**Band gaps for a set of crystals that contain sulfur**

Values: band gaps of 14 crystals that contain sulfur, obtained from HSEsol calculations run in the unnamed plane-wave code. The crystal structures were relaxed beforehand with PBEsol. Unlike the other columns, the mean atomic mass is fixed by the formula.

| crystal | structure | mean atomic mass (u) | band gap (eV) |
|---|---|---|---|
| Li2H6SeSO10 | P1 | 15 | 6.1 |
| Li3VS4 | P-43m | 25 | 3.0 |
| Li3NbS4 | P-43m | 30 | 3.8 |
| TiCdCu2S4 | I-42m | 52 | 1.7 |
| La2TiNiS6 | Fm-3m | 58 | 0.0 |
| CdZnS2 | P-4m2 | 60 | 2.5 |
| Ag5PS4Cl2 | Amm2 | 64 | 2.5 |
| WS3 | P6/mmm | 70 | 0.0 |
| Zn3Hg2S5 | R3m | 76 | 1.3 |
| Ba2CrHgS4 | P4/mmm | 82 | 1.5 |
| Ge4Te2SeS | P2/m | 82 | 0.3 |
| Ba2FeHgS4 | P4/mmm | 82 | 0.0 |
| Cd2TeS | P3m1 | 96 | 0.8 |
| VTl2CS | P-6m2 | 101 | 0.0 |

The 3 crystals that contain lithium have a mean band gap of 4.3 eV, the others one of 1.0 eV. Crystals with a larger band gap mostly have a lower mean atomic mass. Ba2CrHgS4 goes against this: its band gap is larger than that of La2TiNiS6 (1.5 eV against 0.0 eV), yet its mean atomic mass is higher (82 u against 58 u).